Listed below are mean nearest-neighbour distance and surface energy for 14 films that contain platinum. None of the values is measured, since all come from PET-OMAD-S calculations in UPET.

```
crystal	crystal structure	film	mean nearest-neighbour distance (Å)	surface energy (J/m²)
PtSb2(10-10)	P-3m1	13.8 Å	2.64	0.83
PtIr(11-20)	R-3m	5.5 Å	2.56	2.67
PtIrSi2(010)	Pmc2_1	6.0 Å	2.31	2.09
Pt2Mo(001)	Immm	12.4 Å	2.69	2.42
HfPtSi2(100)	Pmn2_1	8.2 Å	2.52	1.35
Pt3Te4(10-11)	R-3m	3.4 Å	2.58	0.61
TiPtSiGe(100)	Pmn2_1	7.2 Å	2.48	1.61
PtSi(100)	Pnma	11.2 Å	2.39	1.64
TiPtGe(110)	half-Heusler	8.5 Å	2.50	2.01
PtP2(001)	Pa-3	8.5 Å	2.24	1.53
Al2NiPt(100)	Pmn2_1	4.1 Å	2.43	1.72
PtGe2(100)	Pnnm	11.5 Å	2.46	1.62
PtGe(010)	Pnma	3.7 Å	2.50	1.00
AgAu2Pt3(010)	Amm2	4.2 Å	2.64	1.75
```

PtIr(11-20) shows the highest surface energy in the table, with 2.67 J/m². Pt3Te4(10-11) lies at the other end, with 0.61 J/m². The surface energy and the mean nearest-neighbour distance do not appear to be related in any clear way in these data.